### Films that contain germanium compared by mean nearest-neighbour distance and work function

For 9 films that contain germanium, the table gives mean nearest-neighbour distance and work function. Everything in it was computed with PBE in Quantum ESPRESSO.

```
crystal,crystal structure,film,mean nearest-neighbour distance (Å),work function (eV)
Ge3Pb3Se2O10(010),–,"10 Å, Se at the surface",2.042,5.853
Pd2Pt6Si3Ge(100),–,"8 Å, Pd at the surface",2.434,4.967
NiRuGe2(110),P4/mmm,8.6 Å,2.529,4.583
TiPdGe(10-10),P-62m,15.4 Å,2.572,4.415
Ta2NbSi3Ge3(001),C2,13.4 Å,2.601,4.311
CoNiSiGe(010),Pmc2_1,5.9 Å,2.268,4.273
Mg6SiGe2(100),Immm,6.8 Å,2.734,4.094
Zr2Pt2SiGe(11-20),R3m,6.5 Å,2.574,4.009
TaW2Si2Ge(010),–,"8 Å, Ta at the surface",2.672,3.525
```

The mean nearest-neighbour distance and the work function tend to move in opposite directions here. Where the mean nearest-neighbour distance is larger, the work function is usually smaller. It doesn't hold for NiRuGe2(110) and CoNiSiGe(010). With 2.529 Å against 2.268 Å, NiRuGe2(110) has the larger mean nearest-neighbour distance of the two, yet its work function (4.583 eV) is larger than that of CoNiSiGe(010) (4.273 eV). The mean work function is 4.197 eV among the 6 crystals that contain silicon and 4.950 eV among the remaining ones.